### Computed lattice parameter a and c-axis lattice thermal conductivity at 300 K of crystals of space group I4_1md

I calculated lattice parameter a and c-axis lattice thermal conductivity at 300 K for 6 crystals of space group I4_1md with r2SCAN, using the unnamed plane-wave code. The results are collected in the table below.

```
crystal	a (Å)	c-axis lattice thermal conductivity at 300 K (W/(m K))
In2S3	7.29	1.9
Ga2Se3	7.12	2.4
Al2Se3	7.09	3.6
Al2S3	6.74	7.6
TiSnO4	6.62	6.5
GeSnO4	6.51	23.9
```

Crystals with a higher c-axis lattice thermal conductivity at 300 K mostly have a smaller lattice parameter a. Al2S3 and TiSnO4 are an exception. Al2S3 has the higher c-axis lattice thermal conductivity at 300 K (7.6 W/(m K) against 6.5 W/(m K)). Yet its lattice parameter a is larger, at 6.74 Å against 6.62 Å. I find the highest c-axis lattice thermal conductivity at 300 K for GeSnO4 (23.9 W/(m K)) and the lowest for In2S3 (1.9 W/(m K)).